Below are 8 crystals with the Heusler structure that contain bismuth with their lattice parameter a and band gap. All values were calculated with r2SCAN in VASP 6.6.1.

```
crystal  a (Å)  band gap (eV)
CoAg2Bi  6.798            0.0
FeRu2Bi  6.326            0.0
CuAu2Bi  6.779            0.0
Li2AgBi  6.695            0.0
Ca2AuBi  7.583            0.2
CsNa2Bi  8.194            0.6
RbK2Bi   8.689            0.8
CsK2Bi   8.792            1.0
```

If you compare two crystals, the one with the larger band gap usually has the larger lattice parameter a as well.